### Volume per atom and bulk modulus of crystals of three elements

Here we compare 12 crystals of three elements by their volume per atom and bulk modulus. Every value comes from a MACE-MPA-0 calculation in MACE.

<table>
<tr><th>crystal</th><th>volume per atom (Å³)</th><th>bulk modulus (GPa)</th></tr>
<tr><td>ZrHf3N4 (Pm-3m)</td><td>11.792</td><td>275</td></tr>
<tr><td>Co2NiPt (Cmmm)</td><td>12.385</td><td>221</td></tr>
<tr><td>Y2Sc3N5 (Immm)</td><td>12.880</td><td>187</td></tr>
<tr><td>Ta3Co7Mo3 (R3m)</td><td>13.065</td><td>224</td></tr>
<tr><td>NiPdPt (P3m1)</td><td>14.243</td><td>200</td></tr>
<tr><td>NiIrW2 (Pmm2)</td><td>14.262</td><td>309</td></tr>
<tr><td>CuRu2Sn (Heusler)</td><td>15.005</td><td>176</td></tr>
<tr><td>Hf5GeN8 (Pm)</td><td>15.280</td><td>97</td></tr>
<tr><td>ScZnAu6 (C2/m)</td><td>17.797</td><td>116</td></tr>
<tr><td>LaMg2Al3 (P6/mmm)</td><td>21.559</td><td>57</td></tr>
<tr><td>ZnNiBi2 (P-3m1)</td><td>22.450</td><td>62</td></tr>
<tr><td>Pb2SeS (Imma)</td><td>28.768</td><td>46</td></tr>
</table>

Between Pb2SeS, at 46 GPa, and NiIrW2, at 309 GPa, lie the bulk moduli of all the other crystals. Where the bulk modulus is higher, the volume per atom tends to be smaller. The trend does not hold for NiIrW2 and Co2NiPt. The bulk modulus of NiIrW2 (309 GPa) exceeds that of Co2NiPt (221 GPa), while the volume per atom of NiIrW2 (14.262 Å³) is larger than the 12.385 Å³ of Co2NiPt.